The table below lists the minimum direct gap, density and volume per atom of 18 crystals that contain zirconium, as calculated with PBE in VASP.

| crystal | structure | minimum direct gap (eV) | density (g/cm³) | volume per atom (Å³) |
|---|---|---|---|---|
| KLaZr2O6 | Pmma | 3.4 | 5.33 | 14.2 |
| ZrC | P6_3mc | 0.7 | 5.59 | 15.3 |
| Ba3ZrHf2O9 | Cmmm | 3.6 | 7.43 | 15.0 |
| ZrSiO4 | F222 | 4.8 | 2.63 | 19.3 |
| ZrHfSi2O8 | P-4m2 | 2.3 | 6.00 | 10.5 |
| Zr3N4 | Fd-3m | 0.8 | 5.69 | 13.7 |
| ZrHf2TiO8 | C2/m | 2.5 | 7.04 | 12.3 |
| Zr2HfGeS8 | P-42m | 0.8 | 4.78 | 20.0 |
| Li2ZrWO6 | R3 | 3.2 | 5.79 | 11.0 |
| ZrTiPd2Sn2 | P-4m2 | 0.5 | 7.80 | 20.9 |
| ZrSnS4 | Pc | 0.7 | 4.33 | 21.6 |
| Zr3TiO8 | Pmm2 | 2.7 | 5.51 | 11.3 |
| ZrTiGe2O6 | Fm-3m | 1.7 | 4.92 | 12.8 |
| ZrMoH2O6 | R-3 | 1.9 | 5.10 | 9.3 |
| MgZr4ZnO10 | Amm2 | 4.4 | 4.61 | 13.8 |
| ZrAlAg2BO6 | R3m | 1.0 | 4.96 | 13.4 |
| KLaZr2O6 | I-42m | 3.6 | 5.37 | 14.1 |
| Sr2ZrPbO6 | Pmm2 | 1.2 | 6.18 | 15.3 |

The density does not follow the volume per atom in any evident way here. The relation used throughout is that density is the mean atomic mass over the volume per atom. When the mass is given in u and the volume in Å³, a factor of 1.6605 yields g/cm³. For the 4 crystals that contain titanium, the density averages 6.32 g/cm³, against 5.27 g/cm³ for the other crystals.